All of the numbers in the following table come from calculations with PBE+D3(BJ), run in VASP. They give the density, volume per atom and elastic constant C12 of 14 crystals that contain hafnium.

\begin{tabular}{lrrrr}
\hline
crystal & structure & density (g/cm³) & volume per atom (Å³) & C12 (GPa) \\
\hline
ZrHf3Se8 & P-3m1 & 7.18 & 24.259 & 24 \\
HfO2 & P6\_3mc & 8.81 & 13.227 & 94 \\
HfSiO & P4/nmm & 9.64 & 12.774 & 117 \\
HfTiSe3S & P3m1 & 6.30 & 21.774 & 22 \\
HfSnTe4 & P-3m1 & 7.42 & 30.106 & 22 \\
HfPtSe3S & P3m1 & 8.09 & 21.989 & 36 \\
HfSiSe & P4/nmm & 8.97 & 17.624 & 77 \\
ZrHf2Se5S & P3m1 & 6.78 & 23.832 & 24 \\
HfTeS & P6\_3mc & 7.46 & 25.106 & 44 \\
Hf2Se3S & P-3m1 & 7.36 & 23.529 & 24 \\
Hf2Se3S & P3m1 & 7.37 & 23.516 & 25 \\
Hf2TiSe6 & P-3m1 & 7.06 & 22.954 & 22 \\
HfSe2 & P6\_3mc & 7.56 & 24.621 & 25 \\
HfSnSe4 & P-3m1 & 6.78 & 25.024 & 26 \\
\hline
\end{tabular}

The mean elastic constant C12 is 30 GPa for the 10 crystals that contain selenium and 69 GPa for the crystals that remain. There is a clear trend between the density and the elastic constant C12. On the whole, the crystals with a higher density also show a higher elastic constant C12. We should not expect the rule to hold for every pair. For HfSnTe4 and HfSnSe4, the density values are 7.42 g/cm³ and 6.78 g/cm³, so HfSnTe4 has the higher one, but the elastic constant C12 values are 22 GPa and 26 GPa, and the elastic constant C12 of HfSnTe4 is lower.